Maximum atomic spin moment and degree of spin polarisation near the Fermi level in crystals of space group R3m that contain silver from calculations

This table lists the maximum atomic spin moment and degree of spin polarisation near the Fermi level of 8 crystals of space group R3m that contain silver. The values were calculated with PBE in VASP 6.6.1. These results do not prove that the crystals can be made. Some of the crystals exist only on paper.

| crystal | max. spin moment of an atom (μB) | degree of spin polarisation (%) |
|---|---|---|
| Al3CoAg | 1.1 | 34 |
| FeAgTeO | 3.5 | 34 |
| FeAgSO | 2.4 | 42 |
| AgRuSO | 0.9 | 73 |
| AlCoAg | 1.2 | 46 |
| Mn2CoAgSb2 | 3.8 | 70 |
| CoCuAg2 | 1.8 | 58 |
| Co2Cu2Ag | 1.7 | 66 |

The maximum atomic spin moment does not show a clear connection to the degree of spin polarisation near the Fermi level here.